This table contains lattice parameter c and mean nearest-neighbour distance of 6 crystals of space group P-62m that contain fluorine. The values come from r2SCAN calculations run in the unnamed code.

| crystal | c (Å) | mean nearest-neighbour distance (Å) |
|---|---|---|
| CaF2 | 3.49 | 2.339 |
| ThK2F6 | 3.82 | 2.406 |
| ThNa2F6 | 3.82 | 2.266 |
| ThRb2F6 | 3.84 | 2.444 |
| ThCs2F6 | 3.87 | 2.490 |
| BaF2 | 3.98 | 2.664 |

Where the lattice parameter c is larger, the mean nearest-neighbour distance is usually larger too. ThNa2F6 and CaF2 do not follow this tendency. ThNa2F6 has the larger lattice parameter c (3.82 Å against 3.49 Å), but its mean nearest-neighbour distance is smaller (2.266 Å against 2.339 Å). Along the series ThNa2F6 2.266 Å, ThK2F6 2.406 Å, ThRb2F6 2.444 Å, ThCs2F6 2.490 Å, where one element moves down its group, the mean nearest-neighbour distance rises at each step.